For 9 crystals that contain vanadium, the formation energy and maximum atomic spin moment were calculated with r2SCAN. The calculations were run in GPAW, and the results are collected in the table below. Mean atomic masses are taken from the formula of each crystal.

\begin{tabular}{lrrrr}
\hline
crystal & structure & mean atomic mass (u) & formation energy (eV/atom) & max. spin moment of an atom (μB) \\
\hline
RbV2O5 & Pmmn & 33.4 & -2.554 & 0.6 \\
VSnO4 & Cmmm & 38.9 & -2.201 & 1.0 \\
VO2 & P2\_1/c & 27.6 & -2.510 & 1.1 \\
TiV3W8 & P-4m2 & 139.3 & 0.309 & 1.2 \\
Ti6VSiC4 & P-6m2 & 34.5 & -0.797 & 1.5 \\
Y3VO6 & P-62m & 41.4 & -3.344 & 1.7 \\
Li6VBr7Cl & I4mm & 45.8 & -1.781 & 2.6 \\
VCrF6 & R-3 & 27.1 & -3.162 & 2.8 \\
V4FeS8 & F-43m & 39.7 & -1.080 & 3.4 \\
\hline
\end{tabular}

The mean atomic mass and the maximum atomic spin moment appear to vary independently of each other within this set.